This table covers 7 crystals that contain magnesium. Their minimum direct gap and effective electron mass were obtained from calculations with PBE+D3(BJ) in Quantum ESPRESSO 7.5. A relaxation with PBE preceded these calculations and supplied the crystal structures.

| crystal | minimum direct gap (eV) | electron mass (mₑ) |
|---|---|---|
| MgZn6O7 (Imm2) | 0.91 | 0.2 |
| MgZnTe2 (P3m1) | 1.22 | 0.1 |
| MgZnTe2 (P-4m2) | 1.47 | 0.1 |
| MgZnSe2 (P3m1) | 1.55 | 0.1 |
| MgZnSi2N4 (P2_1) | 3.89 | 0.3 |
| MgCdC2O6 (R-3) | 4.35 | 0.9 |
| MgZnF4 (Cmmm) | 4.89 | 0.5 |

A larger minimum direct gap tends to go with a larger effective electron mass, although not in every case. Take MgZnTe2 (P-4m2) and MgZn6O7. The minimum direct gap of MgZnTe2 (P-4m2) is larger, 1.47 eV against 0.91 eV, but its effective electron mass, 0.1 mₑ, is smaller than that of MgZn6O7, 0.2 mₑ.